The table below gives the density, minimum direct gap and volume per atom of 7 crystals of three elements, calculated with PBE in Quantum ESPRESSO. The column for mean atomic mass follows from each formula alone and is independent of the calculations.

```json
[
  {"crystal": "SnPbTe2 (Pmm2)", "density (g/cm³)": 7.0, "minimum direct gap (eV)": 0.2, "mean atomic mass (u)": 145.3, "volume per atom (Å³)": 34.397},
  {"crystal": "CsGeBr3 (cubic perovskite)", "density (g/cm³)": 4.2, "minimum direct gap (eV)": 0.8, "mean atomic mass (u)": 89.1, "volume per atom (Å³)": 35.502},
  {"crystal": "TiNiSn (half-Heusler)", "density (g/cm³)": 7.1, "minimum direct gap (eV)": 1.2, "mean atomic mass (u)": 75.1, "volume per atom (Å³)": 17.588},
  {"crystal": "Mg2Cd3S5 (R3m)", "density (g/cm³)": 3.6, "minimum direct gap (eV)": 1.6, "mean atomic mass (u)": 54.6, "volume per atom (Å³)": 24.889},
  {"crystal": "SnSiO4 (Ima2)", "density (g/cm³)": 2.4, "minimum direct gap (eV)": 2.4, "mean atomic mass (u)": 35.1, "volume per atom (Å³)": 23.958},
  {"crystal": "GeSnO3 (cubic perovskite)", "density (g/cm³)": 6.0, "minimum direct gap (eV)": 2.4, "mean atomic mass (u)": 47.9, "volume per atom (Å³)": 13.254},
  {"crystal": "Si3SnO8 (C2)", "density (g/cm³)": 2.8, "minimum direct gap (eV)": 3.5, "mean atomic mass (u)": 27.6, "volume per atom (Å³)": 16.285}
]
```

Taken as a whole, the table suggests that a higher density usually accompanies a higher mean atomic mass. One departure from the trend involves SnPbTe2 and TiNiSn. The mean atomic mass is 145.3 u for SnPbTe2 and 75.1 u for TiNiSn, whereas the density is 7.0 g/cm³ and 7.1 g/cm³ respectively, so the density of SnPbTe2 is lower despite its higher mean atomic mass. The relation used throughout is that density is the mean atomic mass divided by the volume per atom, times 1.6605 to convert from u per Å³ to g/cm³. Among the crystals that contain oxygen, 3 in all, the mean density comes to 3.7 g/cm³, whereas the other entries give a mean of 5.5 g/cm³. The highest density in the table belongs to TiNiSn (7.1 g/cm³). The lowest density belongs to SnSiO4 (2.4 g/cm³).